Below are volume per atom, density and band gap of 20 crystals that contain tellurium, calculated with LDA using ABINIT.

```
crystal,volume per atom (Å³),density (g/cm³),band gap (eV)
Zn4Te3O (P-43m),22.2,6.183,0.00
AgTe (zinc blende),28.9,6.765,0.00
Pb3TeSeS (P3m1),28.2,8.441,0.26
Ge3TeSeS (P3m1),21.8,5.803,0.29
HfRuTe (half-Heusler),19.6,11.511,0.29
GeTe (R3m),25.6,6.483,0.38
PbTe (rock salt),32.5,8.561,0.58
TiRuTe (half-Heusler),18.2,8.388,0.72
ZnIn2Te4 (I-4),31.6,6.047,0.82
Zn2TeS (P-4m2),22.5,5.350,0.88
ZnGaInTe4 (I-4),30.0,6.010,0.89
ZrRuTe (half-Heusler),20.0,8.864,1.05
AlCuTe2 (I-42d),26.1,5.502,1.17
ZnTe (zinc blende),27.0,5.945,1.27
SrCaTe2 (R-3m),32.3,4.927,1.31
Sr4Te3O (Pm-3m),31.3,4.970,1.32
Sr2TeO (P4/mmm),27.2,4.866,1.39
SrTe (rock salt),34.7,5.145,1.44
K2Te (P6_3/mmc),34.0,3.353,1.50
Sr4TeO3 (Pm-3m),22.2,4.914,2.02
```

Crystals with a larger band gap mostly have a lower density. The trend does not hold for ZrRuTe and Ge3TeSeS. Although the band gap of ZrRuTe is larger (1.05 eV versus 0.29 eV), its density is higher (8.864 g/cm³ versus 5.803 g/cm³). For the 5 entries that contain strontium, the mean band gap comes to 1.50 eV, while the rest come to 0.67 eV.